## Calculated work function, density of states near the Fermi level and surface energy for films with (010) faces

We start from 9 films with (010) faces. For each of them the table gives the work function, density of states near the Fermi level and surface energy, calculated at the LDA level with CP2K.

| crystal | crystal structure | film | work function (eV) | DOS within 0.2 eV of the Fermi level (states/eV per atom) | surface energy (J/m²) |
|---|---|---|---|---|---|
| TiSi2(010) | Fddd | 8.3 Å | 4.738 | 0.52 | 2.27 |
| Cu2GeSe3(010) | Imm2 | 5.8 Å | 4.969 | 0.23 | 0.50 |
| TiSi(010) | Cmmm | 12.3 Å | 3.851 | 0.66 | 1.49 |
| TiGe2(010) | Fddd | 8.5 Å | 4.507 | 0.50 | 1.64 |
| TiMo(010) | Cmmm | 11.6 Å | 5.059 | 1.13 | 2.62 |
| ZnAg3(010) | C2/m | 4.3 Å | 4.344 | 0.28 | 1.32 |
| ZrTiMo2C4(010) | C2/m | 6.2 Å | 4.172 | 0.53 | 3.38 |
| TiMoSi2(010) | P2_1/m | 5.9 Å | 4.683 | 0.77 | 2.30 |
| VCrAs2(010) | Pmc2_1 | 12.3 Å | 3.649 | 0.70 | 2.63 |

Of the crystals in the table, TiMo(010) has the highest density of states near the Fermi level, 1.13 states/eV per atom, and Cu2GeSe3(010) has the lowest, 0.23 states/eV per atom. In most cases, the crystal with the higher density of states near the Fermi level also has the higher surface energy. Compare TiMoSi2(010) with ZrTiMo2C4(010). Although TiMoSi2(010) has the higher density of states near the Fermi level of the two (0.77 states/eV per atom against 0.53 states/eV per atom), its surface energy of 2.30 J/m² is lower than the 3.38 J/m² of ZrTiMo2C4(010). If we take only the 3 crystals that contain molybdenum, we find a mean density of states near the Fermi level of 0.81 states/eV per atom, compared with 0.48 states/eV per atom for all others.